## Films with (11-20) faces: density of states near the Fermi level, surface energy and mean nearest-neighbour distance

The table below lists density of states near the Fermi level, surface energy and mean nearest-neighbour distance for 10 films with (11-20) faces, all calculated at the PBEsol level with the unnamed plane-wave code.

| crystal | crystal structure | film | DOS within 0.2 eV of the Fermi level (states/eV per atom) | surface energy (J/m²) | mean nearest-neighbour distance (Å) |
|---|---|---|---|---|---|
| TiTaC(11-20) | P3m1 | 6.1 Å | 0.800 | 3.32 | 2.0616 |
| NbN(11-20) | WC type | 10.3 Å | 0.468 | 3.21 | 2.1530 |
| YNbN2(11-20) | P6_3/mmc | 6.3 Å | 0.518 | 2.57 | 2.1082 |
| TaNbC2(11-20) | P-6m2 | 9.3 Å | 0.355 | 2.47 | 2.0815 |
| Ni6Pt(11-20) | R-3m | 6.4 Å | 1.731 | 2.42 | 2.3722 |
| TaSi3C4(11-20) | P3m1 | 4.7 Å | 0.120 | 2.42 | 1.8487 |
| Ni4PdPt2(11-20) | R3m | 4.0 Å | 1.766 | 2.30 | 2.4127 |
| Sc4GaPt3(11-20) | R-3m | 9.3 Å | 0.716 | 1.30 | 2.7080 |
| TiSe(11-20) | NiAs type | 8.4 Å | 0.826 | 1.20 | 2.4876 |
| BaRu2O6(11-20) | P-31m | 7.9 Å | 0.468 | 0.79 | 1.9247 |

The highest density of states near the Fermi level in the table belongs to Ni4PdPt2(11-20), at 1.766 states/eV per atom, and the lowest to TaSi3C4(11-20), at 0.120 states/eV per atom. Crystals with a larger mean nearest-neighbour distance mostly have a higher density of states near the Fermi level as well, though not in every case.

Against this trend, NbN(11-20) has a larger mean nearest-neighbour distance than TiTaC(11-20) (2.1530 Å and 2.0616 Å), but its density of states near the Fermi level of 0.468 states/eV per atom is lower than the 0.800 states/eV per atom of TiTaC(11-20). For the rest of the table the mean density of states near the Fermi level is 0.508 states/eV per atom, whereas the 3 crystals that contain platinum average 1.404 states/eV per atom.